# A table of volume per atom and elastic constant C11 for crystals of space group P3m1 that contain carbon

We start with a table of 9 crystals of space group P3m1 that contain carbon. Its columns show the volume per atom and elastic constant C11, each calculated with UPET at the PET-MAD-S 1.6 level.

```
crystal  volume per atom (Å³)  C11 (GPa)
VW3CN3                   9.89      525.5
Ta2VCN2                 10.30      561.0
TaW3CN3                 10.42      491.3
NbW3CN3                 10.47      478.4
WSi3C4                  10.88      429.1
TaSi5C6                 10.97      426.2
TaSi4C5                 11.10      428.9
SiSn2C5                 12.25      167.2
Si5Ge6C                 19.70      153.2
```

Of the crystals in the table, Si5Ge6C has the largest volume per atom, at 19.70 Å³, and VW3CN3 has the smallest, at 9.89 Å³. In most cases, a crystal whose volume per atom is larger has a lower elastic constant C11. Not every pair follows this. The elastic constant C11 of Ta2VCN2 (561.0 GPa) is higher than that of VW3CN3 (525.5 GPa), even though Ta2VCN2 has a larger volume per atom, 10.30 Å³ against 9.89 Å³. Bear in mind that these calculations cannot show whether every one of these crystals can be made. Some of them exist only on paper.